Using Quantum ESPRESSO with WC, I calculated the Fermi velocities of 13 crystals that contain silicon, as listed below. I used structures that had been relaxed beforehand with PBEsol. I took the mean atomic mass directly from the formula, as it did not come out of the calculations.

<table>
<tr><th>crystal</th><th>mean atomic mass (u)</th><th>mean Fermi velocity (×10⁵ m/s)</th></tr>
<tr><td>Ni3Si (Cu3Au type)</td><td>51</td><td>1.7</td></tr>
<tr><td>TiPtSi (half-Heusler)</td><td>90</td><td>1.9</td></tr>
<tr><td>TiSi (NiAs type)</td><td>38</td><td>2.9</td></tr>
<tr><td>TaSiC2 (R3m)</td><td>58</td><td>3.7</td></tr>
<tr><td>CoRuSi2 (P4/mmm)</td><td>54</td><td>3.9</td></tr>
<tr><td>TiNiSi2 (P4/mmm)</td><td>41</td><td>4.3</td></tr>
<tr><td>ZrNbSi2 (Pmmm)</td><td>60</td><td>5.2</td></tr>
<tr><td>NiPtSi (I-4m2)</td><td>94</td><td>5.7</td></tr>
<tr><td>CoPtSi (half-Heusler)</td><td>94</td><td>5.9</td></tr>
<tr><td>NiPtSiGe (Pmm2)</td><td>89</td><td>6.5</td></tr>
<tr><td>PdPtSi (I-4m2)</td><td>110</td><td>6.8</td></tr>
<tr><td>PtIrSi (half-Heusler)</td><td>138</td><td>10.6</td></tr>
<tr><td>SiSn (rock salt)</td><td>73</td><td>13.1</td></tr>
</table>

In terms of Fermi velocity, SiSn was at the top with 13.1 ×10⁵ m/s and Ni3Si at the bottom with 1.7 ×10⁵ m/s. Crystals with a higher Fermi velocity mostly had a higher mean atomic mass as well.

TiNiSi2 and TiPtSi did not fit this. The Fermi velocity of TiNiSi2 was higher (4.3 ×10⁵ m/s against 1.9 ×10⁵ m/s), but its mean atomic mass was lower, 41 u against 90 u. I found a further exception in SiSn compared with NiPtSi. The Fermi velocity of SiSn was higher (13.1 ×10⁵ m/s vs. 5.7 ×10⁵ m/s), but the mean atomic mass of SiSn was lower (73 u vs. 94 u). Averaged over the 3 crystals that contain titanium, the Fermi velocity was 3.0 ×10⁵ m/s. For the others the mean was 6.3 ×10⁵ m/s.